# Overview of ionisation energy, band gap and electron affinity in films that contain cadmium

Values of ionisation energy, band gap and electron affinity were calculated for 15 films that contain cadmium using LDA in SIESTA 5.4.2 and are tabulated here. Before the present calculations, each structure was relaxed with PBEsol.

\begin{tabular}{lrrrrr}
\hline
crystal & crystal structure & film & ionisation energy (eV) & band gap (eV) & electron affinity (eV) \\
\hline
CdPb2SeS2(10-10) & P-3m1 & 10.7 Å & 5.171 & 0.6 & 4.61 \\
ZnCdO2(11-20) & P3m1 & 6.8 Å & 6.031 & 1.0 & 5.01 \\
Zn4CdTe5(11-20) & R3m & 8.7 Å & 5.375 & 1.9 & 3.50 \\
MgCdF4(100) & Cmmm & 7.0 Å & 8.656 & 3.7 & 4.99 \\
BaCd2Sb2(10-11) & P-3m1 & 7.3 Å & 3.805 & 0.7 & 3.13 \\
Cd3HgTe4(010) & Cm & 9.2 Å & 5.439 & 1.5 & 3.92 \\
Cd3Hg2Se5(100) & I-4m2 & 8.7 Å & 5.811 & 1.1 & 4.73 \\
ZnCd3Se2S2(010) & Cm & 6.2 Å & 6.079 & 2.1 & 3.95 \\
Zn4CdS5(11-20) & R3m & 5.8 Å & 6.375 & 2.6 & 3.73 \\
CdHgTeS(11-20) & R3m & 6.6 Å & 5.566 & 1.2 & 4.35 \\
MgZn2CdO4(11-20) & P3m1 & 6.6 Å & 5.810 & 1.4 & 4.43 \\
MgZnCd2O4(11-20) & P3m1 & 8.5 Å & 5.718 & 0.9 & 4.83 \\
MgCd3Te4(11-20) & R3m & 6.9 Å & 5.454 & 1.8 & 3.65 \\
ZnCdSeS(11-20) & P3m1 & 6.0 Å & 6.042 & 2.2 & 3.81 \\
MgCdSe2(11-20) & P3m1 & 8.5 Å & 6.290 & 2.1 & 4.19 \\
\hline
\end{tabular}

At 8.656 eV, the ionisation energy of MgCdF4(100) is the highest in the set. The ionisation energy of BaCd2Sb2(10-11), 3.805 eV, is the lowest. Crystals with a higher ionisation energy tend to have a larger band gap as well, though not without exception. Compare ZnCdO2(11-20) and Zn4CdTe5(11-20): the ionisation energy is 6.031 eV for ZnCdO2(11-20) and 5.375 eV for Zn4CdTe5(11-20), so ZnCdO2(11-20) has the higher ionisation energy. Its band gap is nevertheless smaller, at 1.0 eV against 1.9 eV. Likewise, Cd3Hg2Se5(100) has a higher ionisation energy than MgCd3Te4(11-20) (5.811 eV and 5.454 eV), while its band gap of 1.1 eV is smaller than the 1.8 eV found for MgCd3Te4(11-20).